Below you will find 13 crystals of two elements, together with their minimum direct gap and Debye temperature. These numbers were calculated using SIESTA and PBE+D3(BJ).

| crystal | minimum direct gap (eV) | elastic Debye temperature (K) |
|---|---|---|
| LiBr (NiAs type) | 5.298 | 295 |
| LiBr (rock salt) | 5.218 | 310 |
| LiBr (zinc blende) | 5.158 | 165 |
| KBr (rock salt) | 4.666 | 181 |
| MgO (rock salt) | 4.552 | 958 |
| AlN (zinc blende) | 4.358 | 913 |
| MgSe (wurtzite) | 2.745 | 234 |
| MgTe (zinc blende) | 2.589 | 178 |
| AlAs (zinc blende) | 2.055 | 384 |
| ZnSe (wurtzite) | 1.457 | 258 |
| CdTe (zinc blende) | 0.783 | 143 |
| CdSe (wurtzite) | 0.741 | 161 |
| GaAs (zinc blende) | 0.374 | 319 |

The Debye temperature ranges from 143 K for CdTe up to 958 K for MgO. There is no clear link between the minimum direct gap and the Debye temperature among these crystals.